Listed are 17 crystals that contain tin with their effective electron masses, as calculated with rev-vdW-DF2 in Quantum ESPRESSO. Mean atomic masses derive from the formulas, not from the calculations.

| crystal | structure | mean atomic mass (u) | electron mass (mₑ) |
|---|---|---|---|
| MgGeSn2O4 | Cm | 49.8 | 2.53 |
| ZrSnF6 | P2/c | 40.5 | 1.40 |
| CdSn3O4 | P4mm | 66.6 | 0.96 |
| CdGeSn2O4 | Cm | 60.8 | 0.91 |
| CdSnO2 | P4/nmm | 65.8 | 0.55 |
| MgCdSn2O4 | P4mm | 54.8 | 0.51 |
| MgSn3O4 | P4mm | 55.6 | 0.49 |
| MgSn3O4 | I4mm | 55.6 | 0.49 |
| ZrSn2Se3S3 | P3m1 | 73.5 | 0.48 |
| Sr3SnI8 | P3m1 | 116.4 | 0.43 |
| SnPbBr4 | C2/m | 107.6 | 0.42 |
| PbSnS2 | R3m | 97.5 | 0.39 |
| SnPb3O4 | I4mm | 100.5 | 0.33 |
| GeSnSeS | Pmc2_1 | 75.6 | 0.30 |
| Ge3Sn5O8 | P4mm | 58.7 | 0.28 |
| Ge3SnTe2Se2 | Pm | 93.7 | 0.20 |
| SnBi4Te7 | P-3m1 | 154.0 | 0.11 |

The effective electron mass broadly runs against the mean atomic mass: crystals whose mean atomic mass is higher mostly have a smaller effective electron mass. The tendency does not hold for Sr3SnI8 and Ge3Sn5O8: the mean atomic mass of Sr3SnI8 is higher (116.4 u against 58.7 u), while its effective electron mass is larger (0.43 mₑ against 0.28 mₑ). The comparison of CdSn3O4 with MgSn3O4 (P4mm) also runs counter to the tendency. The mean atomic mass of CdSn3O4 is higher (66.6 u against 55.6 u), while its effective electron mass (0.96 mₑ) is larger than that of MgSn3O4 (P4mm) (0.49 mₑ). MgGeSn2O4 has the largest effective electron mass in the table, at 2.53 mₑ, and SnBi4Te7 the smallest, at 0.11 mₑ.